The table below lists the reflectance at 589 nm and extinction coefficient at 589 nm of 8 crystals that contain zirconium, as calculated with PBEsol (shifted to the HSE06 gap) in VASP.

\begin{tabular}{lrrr}
\hline
crystal & structure & reflectance at 589 nm (\%) & extinction coefficient at 589 nm \\
\hline
ZrZnCu2Se4 & I-42m & 30.31 & 0.056 \\
ZrZnCuAgSe4 & I-4 & 28.75 & 0.027 \\
ZrMo2O8 & C2/m & 13.11 & 0.000 \\
Zr2Zn2CuAg3Se8 & C2 & 28.54 & 0.051 \\
Zr2Zn2Cu3AgSe8 & C2 & 30.24 & 0.073 \\
ZrZnAg2Se4 & I-42m & 26.30 & 0.011 \\
ZrWMoO8 & Cm & 12.46 & 0.000 \\
ZrW2O8 & C2/m & 11.48 & 0.000 \\
\hline
\end{tabular}

Looking at the reflectance at 589 nm column, ZrZnCu2Se4 stands at the top with 30.31 %, whereas ZrW2O8, at 11.48 %, has the lowest reflectance at 589 nm of the table. The two properties tend to move together: where the reflectance at 589 nm is higher, the extinction coefficient at 589 nm is usually higher too. Not every pair fits the tendency. The reflectance at 589 nm of ZrZnCu2Se4 (30.31 %) is higher than that of Zr2Zn2Cu3AgSe8 (30.24 %), but the extinction coefficient at 589 nm of ZrZnCu2Se4, 0.056, is lower than the 0.073 found for Zr2Zn2Cu3AgSe8.